Crystals that contain cadmium compared by mean nearest-neighbour distance and effective electron mass

For 13 crystals that contain cadmium, the mean nearest-neighbour distance and effective electron mass were calculated with PBE+D3(BJ) in CP2K. The results are listed in the table below. The mean atomic mass follows from the formula of each crystal and therefore does not depend on the calculations.

```
crystal      structure  mean nearest-neighbour distance (Å)  electron mass (mₑ)  mean atomic mass (u)
CdHgPCl           Pmm2                                 2.53               0.169                  94.9
ZnCdSeS           Pmm2                                 2.43               0.105                  72.2
Zn3CdTeSe2S       Cmm2                                 2.45               0.094                  78.3
K2ZnCdO3          P2_1                                 2.20               0.228                  43.4
Cd6TeSe2S3          Cm                                 2.60               0.078                  88.0
ZnCdTeSe          Pmm2                                 2.58               0.064                  96.1
CdSnO2          P2_1/m                                 2.16               0.448                  65.8
GaInCdO4           R3m                                 2.06               0.135                  51.6
CsCdIF2           Pmmm                                 2.65               0.350                  82.0
AlInCdO4           R3m                                 2.01               0.217                  45.5
Zn3CdTe2Se2       Cmm2                                 2.55               0.078                  90.2
ZnCdSe2           P3m1                                 2.52               0.073                  83.9
K4ZnCd3O6           P1                                 2.25               0.208                  46.8
```

Of the crystals listed, CsCdIF2 has the largest mean nearest-neighbour distance, 2.65 Å, and AlInCdO4 has the smallest, 2.01 Å. There is a general tendency for the mean atomic mass to be higher where the mean nearest-neighbour distance is larger. CsCdIF2 and CdHgPCl run against this tendency. Although the mean nearest-neighbour distance of CsCdIF2 is larger, 2.65 Å as against 2.53 Å, its mean atomic mass (82.0 u) is lower than that of CdHgPCl (94.9 u).